**Density, mean nearest-neighbour distance and formation energy in a set of crystals of space group Cccm**

We used VASP 6.6.1 with PBEsol to calculate the density, mean nearest-neighbour distance and formation energy of 10 crystals of space group Cccm. The table shows what came out. Only the mean atomic mass is not a calculated result here. It follows from the formula alone.

| crystal | density (g/cm³) | mean atomic mass (u) | mean nearest-neighbour distance (Å) | formation energy (eV/atom) |
|---|---|---|---|---|
| YSc2AlN4 | 4.75 | 32.7 | 2.190 | -1.67 |
| YSc2InN4 | 5.88 | 43.7 | 2.260 | -1.42 |
| Al4CuAu | 6.44 | 61.4 | 2.587 | -0.22 |
| Al4AuPd | 6.91 | 68.6 | 2.635 | -0.42 |
| HfCoNiSi2 | 8.95 | 70.5 | 2.347 | -0.83 |
| HfNiRuSi2 | 9.23 | 78.9 | 2.393 | -0.79 |
| Al4AuPt | 8.35 | 83.3 | 2.638 | -0.48 |
| HfNiIrSi2 | 11.33 | 97.1 | 2.394 | -0.85 |
| SrGa2Te4 | 5.48 | 105.4 | 2.743 | -0.72 |
| Ga2PbTe4 | 6.58 | 122.4 | 2.737 | -0.30 |

Looking at the formation energy, the two ends are Al4CuAu (-0.22 eV/atom) and YSc2AlN4 (-1.67 eV/atom). Most of the time, the crystals whose formation energy is higher are also the ones whose mean nearest-neighbour distance is larger. One case that goes against this is Al4CuAu compared with SrGa2Te4. With a formation energy of -0.22 eV/atom against -0.72 eV/atom, Al4CuAu has the higher formation energy, but its mean nearest-neighbour distance of 2.587 Å is smaller than the 2.743 Å of SrGa2Te4. The 3 crystals that contain gold have a mean formation energy of -0.37 eV/atom, compared with -0.94 eV/atom for the others.